# Calculated band gap, ionisation energy and electron affinity of films that contain zinc

Below are the band gap, ionisation energy and electron affinity of 8 films that contain zinc. None of these numbers comes from experiment. They were all calculated in GPAW at the PBEsol level. The structures used here were not relaxed with the same method. They had been relaxed with LDA first.

| crystal | crystal structure | film | band gap (eV) | ionisation energy (eV) | electron affinity (eV) |
|---|---|---|---|---|---|
| LiZnSb(11-20) | P6_3mc | 6.5 Å | 0.3 | 4.4 | 4.2 |
| ZnHg2Te2S(010) | – | 13 Å, S at the surface | 0.3 | 5.1 | 4.8 |
| ZnHg2Te2Se(010) | – | 13 Å, Se at the surface | 0.5 | 5.0 | 4.5 |
| ZnHg2Te3(010) | – | 13 Å, Te at the surface | 0.7 | 4.8 | 4.1 |
| ZnCdO2(11-20) | R3m | 8.3 Å | 0.8 | 5.6 | 4.9 |
| ZnCd2Te2Se(010) | Imm2 | 4.3 Å | 1.5 | 5.2 | 3.6 |
| Mg2ZnO3(10-10) | P-3m1 | 5.1 Å | 1.9 | 5.9 | 3.9 |
| Li3Zn2SbO6(010) | C2/m | 13.4 Å | 2.5 | 5.6 | 3.1 |

For Mg2ZnO3(10-10) the ionisation energy is 5.9 eV. No crystal in the table goes above that. For LiZnSb(11-20) it is 4.4 eV, and none goes below. A rough rule holds in this set. A larger band gap tends to come with a higher ionisation energy. Treat it as a tendency only. Here is a case that breaks the rule. ZnHg2Te3(010) has a band gap of 0.7 eV, ZnHg2Te2S(010) one of 0.3 eV. So the band gap is larger for ZnHg2Te3(010). Its ionisation energy is 4.8 eV, though, and that is lower than 5.1 eV for ZnHg2Te2S(010). Look at the 3 crystals that contain oxygen. On average their ionisation energy is 5.7 eV. For all the others it is 4.9 eV.